Calculated values of the density and maximum zone-centre phonon frequency without LO shift follow for 17 crystals that contain antimony. The method is PET-OMat-S+D3(BJ), and the program is UPET 0.3.1.

```
crystal      structure  density (g/cm³)  max. phonon at Γ, no LO shift (cm⁻¹)
SbPN2Cl4            Cm              2.7                               1034.20
B6SbN7            Fmm2              3.3                               1462.93
Al3SbAsP            Cm              3.6                                418.65
Al7Sb3As3P          P1              3.9                                407.86
Ga2AgSbS5         P3m1              4.5                                409.41
Sb2S3             Pnma              4.8                                324.20
Ga3SbAsP          Imm2              5.1                                329.16
AlIn2SbAs2        P3m1              5.1                                343.11
AlGa5Sb6            Cm              5.3                                322.62
Ga5InSb3As3       P3m1              5.4                                254.14
GaSb          wurtzite              5.5                                221.32
In2Sb2Te3S3         Cm              5.9                                270.87
ScSb3Te5Se          Pm              6.2                                225.19
BiSb3Te3S3          Cm              6.2                                227.49
BiSb3Te4Se2         Pm              6.7                                166.96
Bi5SbTe8Se          Cm              7.6                                150.63
RuSb2             Pnnm              9.1                                254.33
```

The maximum zone-centre phonon frequency without LO shift ranges from 150.63 cm⁻¹ for Bi5SbTe8Se to 1462.93 cm⁻¹ for B6SbN7. Crystals with a higher maximum zone-centre phonon frequency without LO shift mostly have a lower density.

RuSb2 and GaSb run against this tendency. RuSb2 has the higher maximum zone-centre phonon frequency without LO shift, 254.33 cm⁻¹ against 221.32 cm⁻¹, but its density, 9.1 g/cm³, is higher than the 5.5 g/cm³ of GaSb. The same deviation also occurs for In2Sb2Te3S3 and Ga5InSb3As3. With 270.87 cm⁻¹, In2Sb2Te3S3 has the higher maximum zone-centre phonon frequency without LO shift of the two (Ga5InSb3As3: 254.14 cm⁻¹), yet its density of 5.9 g/cm³ is higher than the 5.4 g/cm³ of Ga5InSb3As3. Compare Ga5InSb3As3 and RuSb2: maximum zone-centre phonon frequency without LO shift 254.14 cm⁻¹ and 254.33 cm⁻¹, density 5.4 g/cm³ and 9.1 g/cm³. The first pair is close, the second is not.